### Table of volume per atom and density for crystals of space group P-3m1 that contain nitrogen

This log entry collects the volume per atom and density of 8 crystals of space group P-3m1 that contain nitrogen, calculated at the PBEsol level in VASP 6.6.1. Mean atomic mass comes from the chemical formula, not from the calculations.

```
crystal  volume per atom (Å³)  mean atomic mass (u)  density (g/cm³)
ScTaN                   13.77                 79.97              9.6
LiPb2N3                 13.27                 77.23              9.7
Zn2CdN2                 12.09                 54.24              7.4
Ga2InN3                 10.44                 49.38              7.9
Mg2BeN2                  9.93                 17.13              2.9
LaB2N3                   8.64                 33.76              6.5
V2N3                     8.30                 28.78              5.8
RhB2N3                   7.21                 27.76              6.4
```

As a rule, though with exceptions, the density is higher in crystals whose mean atomic mass is higher. An exception is ScTaN against LiPb2N3. Its mean atomic mass is higher (79.97 u against 77.23 u), yet its density is lower (9.6 g/cm³ against 9.7 g/cm³). At the top of the range sits LiPb2N3, with a density of 9.7 g/cm³. Mg2BeN2 is at the bottom with 2.9 g/cm³.